## Crystals of space group C2 compared by effective electron mass, band gap and mean nearest-neighbour distance

Listed here are 17 crystals of space group C2 together with their effective electron mass, band gap and mean nearest-neighbour distance, each obtained from an r2SCAN calculation in VASP.

| crystal | electron mass (mₑ) | band gap (eV) | mean nearest-neighbour distance (Å) |
|---|---|---|---|
| LaScSi2O7 | 2.1 | 5.22 | 1.7339 |
| GeC3O8 | 0.9 | 5.04 | 1.4046 |
| Ti2SnO6 | 1.9 | 4.18 | 1.8248 |
| Pb3As2O8 | 1.2 | 3.91 | 1.8667 |
| Sc6TaNbO14 | 1.8 | 3.53 | 2.0196 |
| Cs2GePbO4 | 1.2 | 2.84 | 2.1625 |
| SiS2 | 0.6 | 2.66 | 2.1303 |
| Al3GaCd2Se8 | 0.2 | 2.34 | 2.4378 |
| Si3Sn3N8 | 0.3 | 1.75 | 1.7977 |
| AlAgTeS | 0.2 | 1.55 | 2.4536 |
| YSc4Al4GaN10 | 0.5 | 1.43 | 2.0969 |
| Cd4Sb6ICl | 0.3 | 1.10 | 2.7817 |
| Si5Ge7 | 0.2 | 1.02 | 2.4114 |
| ScIn3Bi2N6 | 0.3 | 0.71 | 2.3112 |
| Si8Ge7C | 0.3 | 0.60 | 2.2416 |
| AlGaInSbAs2 | 0.1 | 0.52 | 2.5414 |
| CdCu2GeSe2S2 | 0.1 | 0.45 | 2.3360 |

As a rule, though with exceptions, a crystal whose effective electron mass is larger also has a larger band gap. Compare Cd4Sb6ICl with Al3GaCd2Se8. The former has the larger effective electron mass, 0.3 mₑ against 0.2 mₑ, but its band gap is smaller, 1.10 eV against 2.34 eV. No crystal here exceeds LaScSi2O7 in band gap, and none falls below CdCu2GeSe2S2, whose value of 0.45 eV compares with 5.22 eV for LaScSi2O7.

It should be kept in mind that calculations like these cannot tell whether all of the crystals are realisable, and some have never been made.